This table collects calculated net spin moments per atom for 7 crystals that contain vanadium. The method throughout is HSE03, and the program is the unnamed code. The crystal structures were relaxed beforehand with PBE+D3(BJ), a different method from the one used for the values here. The mean atomic mass listed here follows from the formula alone and is not an output of the calculations.

| crystal | mean atomic mass (u) | net moment per atom (μB) |
|---|---|---|
| VWTe2S2 (P3m1) | 92 | 0.169 |
| VSe2 (CdI2 type) | 70 | 0.386 |
| VWSeS3 (P3m1) | 68 | 0.166 |
| V2Se3S (P3m1) | 62 | 0.334 |
| VSeS (P-6m2) | 54 | 0.333 |
| VSn2S6 (P-3m1) | 53 | 0.111 |
| ZrVS4 (P-6m2) | 45 | 0.176 |

In this table the net spin moment per atom and the mean atomic mass show no clear relation to each other. Of the crystals listed, VSe2 has the largest net spin moment per atom, at 0.386 μB, and VSn2S6 has the smallest net spin moment per atom, at 0.111 μB.